### Data brief on crystals of space group I4/mmm that contain tin: mean nearest-neighbour distance, density of states near the Fermi level and density

For 8 crystals of space group I4/mmm that contain tin, I give the mean nearest-neighbour distance, density of states near the Fermi level and density below. These are calculated values, obtained with LDA as implemented in SIESTA 5.4.2. The column for mean atomic mass is derived from each formula, not computed.

\begin{tabular}{lrrrr}
\hline
crystal & mean nearest-neighbour distance (Å) & DOS within 0.2 eV of the Fermi level (states/eV per atom) & mean atomic mass (u) & density (g/cm³) \\
\hline
SnH2 & 2.271 & 0.21 & 40.2 & 5.559 \\
Ba3SnO4 & 2.368 & 0.21 & 74.3 & 6.594 \\
V2Sn & 2.600 & 0.64 & 73.5 & 8.060 \\
NiAuSn & 2.637 & 0.66 & 124.8 & 12.453 \\
CuAuSn & 2.646 & 0.29 & 126.4 & 12.063 \\
CoNi2Sn6 & 2.646 & 0.40 & 98.7 & 8.527 \\
InAuSn & 2.843 & 0.42 & 143.5 & 10.760 \\
AlSn2 & 3.011 & 0.53 & 88.1 & 6.365 \\
\hline
\end{tabular}

The density is highest for NiAuSn and lowest for SnH2, at 12.453 g/cm³ and 5.559 g/cm³ respectively. Where the density is higher, the mean atomic mass is usually higher too. V2Sn and AlSn2 do not fit the tendency. With 8.060 g/cm³ against 6.365 g/cm³, V2Sn has the higher density, while its mean atomic mass of 73.5 u is lower than the 88.1 u of AlSn2. I find AlSn2 less dense than V2Sn even though its atoms are heavier. They occupy more room (22.991 Å³ versus 15.148 Å³ per atom), and since density is mass per volume, that is what makes the difference. A second exception: NiAuSn has the higher density (12.453 g/cm³ against 10.760 g/cm³ for InAuSn), yet its mean atomic mass is lower (124.8 u against 143.5 u). InAuSn is the less dense crystal despite its heavier atoms. The reason is its volume per atom, 22.146 Å³ compared with 16.640 Å³ for NiAuSn, which more than offsets the extra mass. Mean density: 11.759 g/cm³ for the 3 crystals that contain gold, 7.021 g/cm³ for all others.